**Results for point defects in crystals that contain antimony: distance to the site's neighbours, change in volume per atom and density of states near the Fermi level**

Each row is one of 7 point defects in crystals that contain antimony. The columns hold the distance to the site's neighbours, change in volume per atom and density of states near the Fermi level. We calculated them in GPAW with PBE.

\begin{tabular}{lrrrrr}
\hline
crystal & crystal structure & defect & mean distance to neighbours (Å) & change in volume (\%) & DOS within 0.4 eV of the Fermi level (states/eV per atom) \\
\hline
LaSb2As3 & Amm2 & 16.7\% Sn, +1.5\% biaxial strain in the (10-10) plane & 3.06 & 1.687 & 0.467 \\
NiSbS & P2\_13 & Cu-doped, cell of 24 atoms & 2.55 & 1.374 & 0.419 \\
Cu3SbS4 & I-42m & 8.33\% Zn & 2.37 & 1.213 & 0.384 \\
Cu2Sb & P4/nmm & Bi-doped, cell of 24 atoms & 2.86 & 1.153 & 0.306 \\
GaBSb2 & R3m & 25\% Ge & 2.66 & 0.540 & 0.204 \\
Ga2SbAs & R3m & 25\% Sn & 2.62 & -0.099 & 0.159 \\
Cu2BiSb & P-6m2 & 25\% Cd, −2\% biaxial strain in the (0001) plane & 2.75 & -1.874 & 0.357 \\
\hline
\end{tabular}

Crystals with a larger change in volume per atom tend to have a higher density of states near the Fermi level as well. GaBSb2 with 25% Ge and Cu2BiSb with 25% Cd break the pattern. GaBSb2 with 25% Ge has the larger change in volume per atom, at 0.540 % against −1.874 %. Its density of states near the Fermi level, 0.204 states/eV per atom, is lower than the 0.357 states/eV per atom of Cu2BiSb with 25% Cd. Of all crystals here, LaSb2As3 with 16.7% Sn has the largest change in volume per atom: 1.687 %. Cu2BiSb with 25% Cd has the smallest change in volume per atom: −1.874 %.